### Data on maximum gap near the Fermi level and defect formation energy for point defects in crystals that contain indium

Listed below are 14 point defects in crystals that contain indium with their maximum gap near the Fermi level and defect formation energy, as obtained from PBEsol calculations in ABINIT 10.8.3.

| crystal | crystal structure | defect | max. gap near the Fermi level (eV) | defect formation energy (eV) |
|---|---|---|---|---|
| Ga3InAs2P2 | Pm | In-on-Ga antisite (site 2 of 6), cell of 32 atoms | 0.4 | 0.39 |
| GaInN2 | P3m1 | N vacancy (site 3 of 6), cell of 35 atoms | 0.4 | 3.29 |
| Al2InSb3 | I-4m2 | In vacancy, cell of 29 atoms | 0.6 | 2.33 |
| AlIn2N3 | Imm2 | Al-on-In antisite, cell of 30 atoms | 0.7 | -2.70 |
| InP | zinc blende | P vacancy, cell of 31 atoms | 0.7 | 2.67 |
| AlGaIn2AsP3 | Amm2 | Al-on-In antisite, cell of 32 atoms | 0.8 | -0.68 |
| Al2GaIn2N5 | R3m | Al-on-In antisite (site 1 of 2), cell of 30 atoms | 0.8 | -3.27 |
| AlInS3 | P6_3/mmc | S vacancy (4-fold site), cell of 29 atoms | 1.0 | 1.91 |
| Ga2InP3 | Imm2 | Ga vacancy, cell of 29 atoms | 1.1 | 4.30 |
| ScInN2 | R-3m | In-on-Sc antisite, +1.6% biaxial strain in the (0001) plane, cell of 28 atoms | 1.8 | 4.56 |
| ScGa2InO6 | R3 | Sc interstitial, cell of 41 atoms | 2.4 | 1.52 |
| AlGa2InO6 | R3 | H interstitial, cell of 41 atoms | 2.5 | 1.90 |
| MgAlInO4 | R3m | Mg-on-Al antisite, cell of 28 atoms | 2.7 | 3.10 |
| Al2GaInO6 | R3 | Ga-on-In antisite, cell of 40 atoms | 3.2 | -0.80 |

A relation between maximum gap near the Fermi level and defect formation energy cannot be made out from these values. Mean maximum gap near the Fermi level: 2.7 eV for the 4 crystals that contain oxygen, 0.8 eV for the rest. The energies listed are for neutral defects, with the pure elements as the reservoir for exchanged atoms.